Basal-plane Drude plasma energy and mean nearest-neighbour distance of crystals of space group I4/mmm

We report the basal-plane Drude plasma energy and mean nearest-neighbour distance of 14 crystals of space group I4/mmm. The values were obtained from r2SCAN calculations in the unnamed plane-wave code.

| crystal | basal-plane Drude plasma energy (eV) | mean nearest-neighbour distance (Å) |
|---|---|---|
| NbAu2 | 4.08 | 2.8370 |
| Pt3Mo | 5.97 | 2.7436 |
| Pt2Rh | 8.14 | 2.7286 |
| TiIr3 | 5.02 | 2.7275 |
| Pd2Mo | 2.68 | 2.7135 |
| CuPd2 | 6.55 | 2.6173 |
| W2Si3 | 5.60 | 2.5997 |
| Cu3Ge | 7.61 | 2.5916 |
| TaNi2 | 4.45 | 2.5770 |
| LaRu2Si2 | 3.36 | 2.5551 |
| BaRu2P2 | 3.67 | 2.5388 |
| CaCu2Si2 | 5.55 | 2.5221 |
| CaPd2P2 | 4.45 | 2.4791 |
| TiTa2C3 | 6.86 | 2.1729 |

The mean nearest-neighbour distance is largest for NbAu2 and smallest for TiTa2C3. In this table, the basal-plane Drude plasma energy and the mean nearest-neighbour distance show no clear relation.